Below are the Young's modulus, longitudinal speed of sound, Debye temperature and minimum direct gap for 11 crystals of three elements, calculated with PBEsol as implemented in VASP.

| crystal | structure | Young's modulus (GPa) | longitudinal speed of sound (km/s) | elastic Debye temperature (K) | minimum direct gap (eV) |
|---|---|---|---|---|---|
| In2BrCl | R-3m | 15.6 | 2.579 | 119.05 | 0.890 |
| BaCu2Se2 | I4/mmm | 65.9 | 3.803 | 232.22 | 0.267 |
| NbRuBi | half-Heusler | 143.3 | 4.641 | 268.97 | 1.486 |
| CaMg2Sb2 | P-3m1 | 67.8 | 4.475 | 286.57 | 1.364 |
| HfCdN2 | P3m1 | 169.9 | 5.207 | 355.99 | 1.141 |
| Ga4InP5 | Cm | 119.5 | 5.771 | 397.63 | 1.417 |
| KTaO3 | Cmmm | 166.4 | 5.833 | 433.79 | 2.750 |
| LaScO3 | cubic perovskite | 243.5 | 7.137 | 568.43 | 2.731 |
| LiMgP | half-Heusler | 103.5 | 7.659 | 594.95 | 2.435 |
| MgSiO3 | Imm2 | 245.3 | 9.330 | 800.58 | 4.557 |
| Mg2SiO4 | spinel | 294.0 | 9.838 | 905.49 | 4.934 |

The longitudinal speed of sound spans from 2.579 km/s for In2BrCl up to 9.838 km/s for Mg2SiO4. On the whole, a higher longitudinal speed of sound goes along with a higher Debye temperature in this set.

The trend breaks for NbRuBi relative to CaMg2Sb2, where a higher longitudinal speed of sound (4.641 km/s rather than 4.475 km/s) comes with a Debye temperature that is lower, namely 268.97 K rather than 286.57 K. Averaged over the 4 entries that contain oxygen, the longitudinal speed of sound is 8.034 km/s, while the remaining crystals average 4.876 km/s.